For 7 crystals of two elements, the volume per atom and density were computed with r2SCAN in the unnamed code. The table shows them. The mean atomic mass column comes from the formula, not from the calculations.

```
crystal     structure  volume per atom (Å³)  density (g/cm³)  mean atomic mass (u)
Ag2Au7          P-31m                 17.48             16.8                177.17
Ag2Pt    antifluorite                 19.97             11.4                136.94
In3Ag           P-3m1                 23.72              7.9                113.08
Ge3Sn            C2/m                 25.71              5.4                 84.15
W18O49           P2/m                 13.16              7.7                 61.09
Si3As4          Fd-3m                 19.82              4.6                 54.85
GeC              P3m1                 11.91              5.9                 42.32
```

Crystals with a higher mean atomic mass mostly have a higher density as well, though not without exceptions. Ge3Sn and W18O49 go against this. The mean atomic mass of Ge3Sn is higher (84.15 u against 61.09 u), but its density is lower (5.4 g/cm³ against 7.7 g/cm³).

The heavier atoms of Ge3Sn are outweighed by the room they take up: 25.71 Å³ per atom, against 13.16 Å³ for W18O49. Because density is mean atomic mass divided by volume per atom, Ge3Sn ends up the less dense crystal. Of the crystals in the table, Ag2Au7 has the highest density, 16.8 g/cm³, and Si3As4 the lowest density, 4.6 g/cm³. The 3 crystals that contain silver have a mean density of 12.0 g/cm³. For the others the mean is 5.9 g/cm³.